### Table of lattice parameter c and volume per atom for crystals of space group I-42d

With SCAN in GPAW 26.7.0, we calculate the lattice parameter c and volume per atom of 7 crystals of space group I-42d and list them below.

| crystal | c (Å) | volume per atom (Å³) |
|---|---|---|
| B2CS | 8.186 | 8.77 |
| CuBSe2 | 9.640 | 16.73 |
| BeGeP2 | 10.400 | 17.48 |
| GaAuS2 | 10.678 | 21.14 |
| LiAlSe2 | 10.744 | 23.12 |
| AlCuSe2 | 11.034 | 21.52 |
| AlAuSe2 | 11.179 | 23.94 |

- The lattice parameter c ranges from 8.186 Å for B2CS to 11.179 Å for AlAuSe2.
- Crystals with a larger lattice parameter c mostly have a larger volume per atom as well.
- AlCuSe2 and LiAlSe2 break the tendency. The lattice parameter c is larger for AlCuSe2 (11.034 Å, against 10.744 Å), while the volume per atom is smaller for AlCuSe2 (21.52 Å³, against 23.12 Å³).
- The mean lattice parameter c comes to 10.986 Å for the 3 crystals that contain aluminium, against 9.726 Å for the rest.